Minimum direct gap and surface energy of films with (100) faces

Let's look at 9 films with (100) faces. We use SIESTA with PBEsol to calculate their minimum direct gap and surface energy, and the table sums them up.

| crystal | crystal structure | film | minimum direct gap (eV) | surface energy (J/m²) |
|---|---|---|---|---|
| MgGeN2(100) | Pna2_1 | 8.2 Å | 1.441 | 1.8 |
| SnO2(100) | rutile | 11.9 Å | 1.335 | 1.3 |
| BaHCl(100) | P4/nmm | 8.7 Å | 3.920 | 0.5 |
| InBAsP(100) | Pmn2_1 | 3.7 Å | 1.670 | 0.6 |
| Mg4CdS5(100) | I-4m2 | 8.1 Å | 2.832 | 0.6 |
| ZrO2(100) | P4_2/mnm | 7.4 Å | 3.606 | 1.3 |
| AlGa2AsP2(100) | I-4m2 | 5.9 Å | 0.599 | 0.9 |
| VBS4(100) | I-4 | 5.0 Å | 0.420 | 0.0 |
| K2Na3Cl5(100) | I4/mmm | 8.4 Å | 4.565 | 0.3 |

In this table, surface energy and minimum direct gap don't track each other in any clear way. Of all these crystals, VBS4(100) shows the lowest surface energy at 0.0 J/m², while MgGeN2(100) reaches 1.8 J/m², the highest surface energy here.